### Calculated distance to the site's neighbours and change in volume per atom for bismuth-doped crystals that contain germanium

For 10 bismuth-doped crystals that contain germanium, distance to the site's neighbours and change in volume per atom were calculated with PET-OMat-S in UPET 0.3.1 and are given in the table.

```
crystal,crystal structure,defect,mean distance to neighbours (Å),change in volume (%)
Mg2TiGeO6,R3,"Bi-doped, cell of 40 atoms",2.3288,3.4
TaGe2,P6_222,"Bi-doped, cell of 27 atoms",2.9292,2.8
Ge2Sn,P-3m1,"Bi-doped, cell of 24 atoms",2.8657,1.6
Si5Ge7,P3m1,"Bi-doped, cell of 36 atoms",2.7309,2.6
SiGe4,I-4m2,"Bi-doped, cell of 50 atoms",2.6981,1.7
Si2Ge,C2/m,"Bi-doped, cell of 24 atoms",2.6657,3.0
Zr3Ti3SiGe2,P-62m,"Bi-doped, cell of 54 atoms",2.9213,1.2
Ge2SnO6,C2/c,"Bi-doped, cell of 36 atoms",2.2898,2.2
Si3GeO8,P2/m,"Bi-doped, cell of 48 atoms",2.0895,4.5
ZrTiGe2O8,Immm,"Bi-doped, cell of 36 atoms",2.2066,4.1
```

In most pairs of crystals, the one with the larger change in volume per atom had the smaller distance to the site's neighbours. Bi-doped TaGe2 and Bi-doped SiGe4 did not fit the tendency. Bi-doped TaGe2 had the larger change in volume per atom, 2.8 % against 1.7 %, and still the larger distance to the site's neighbours, 2.9292 Å against 2.6981 Å.

Of the crystals listed, 4 contain oxygen. Their mean distance to the site's neighbours was 2.2287 Å, that of the others 2.8018 Å. The distance to the site's neighbours ranged from 2.0895 Å for Bi-doped Si3GeO8 to 2.9292 Å for Bi-doped TaGe2.